I calculated the mean nearest-neighbour distance and in-plane Young's modulus of 10 sheets that contain indium with PBEsol, using the unnamed code, and the table lists the results.

```
crystal        mean nearest-neighbour distance (Å)  in-plane Young's modulus (N/m)
GaInTeS                                      2.564                              58
Ga2In2Te5Se                                  2.650                              54
GaInSeS                                      2.490                              63
Ga3In3Te2SeS3                                2.524                              60
Al4In2TeSe3S2                                2.428                              62
Ga3InSe4                                     2.473                              64
Ga5InTe2Se3S                                 2.463                              63
Al5InTeSe3S2                                 2.423                              66
InSe                                         2.640                              50
InTe                                         2.802                              42
```

Of the crystals listed, InTe has the largest mean nearest-neighbour distance, 2.802 Å, and Al5InTeSe3S2 the smallest, 2.423 Å. Where one crystal has a higher in-plane Young's modulus than another, its mean nearest-neighbour distance is usually smaller. The tendency does not hold for Ga3InSe4 and Al4In2TeSe3S2: with 64 N/m the in-plane Young's modulus of Ga3InSe4 is higher than the 62 N/m of Al4In2TeSe3S2, while the mean nearest-neighbour distance of Ga3InSe4, 2.473 Å, is larger than that of Al4In2TeSe3S2, 2.428 Å.